For 8 crystals that contain tantalum, the table reports the density and volume per atom. All entries come from PBEsol calculations that we run in the unnamed code.

| crystal | density (g/cm³) | volume per atom (Å³) |
|---|---|---|
| Ta2Si6Ge7C (P3m1) | 5.409 | 20.2 |
| Ba2LaTaO6 (P4/mmm) | 7.019 | 16.3 |
| Ta8Ni3Pt (I4/m) | 15.978 | 15.8 |
| Y2TaN3O (Immm) | 7.388 | 13.4 |
| LiTa2CuO6 (R32) | 8.166 | 10.7 |
| Ta5B6 (Cmmm) | 13.907 | 10.5 |
| TaWMo2N4 (Amm2) | 12.557 | 10.1 |
| TaNbP2O8 (Immm) | 6.788 | 9.5 |

Ta2Si6Ge7C has the largest volume per atom in the table (20.2 Å³), and TaNbP2O8 has the smallest volume per atom (9.5 Å³). The entries do not reveal a consistent dependence of the volume per atom on the density. To convert, we divide the mean atomic mass in u by the volume per atom in Å³ and multiply by 1.6605, which yields the density in g/cm³.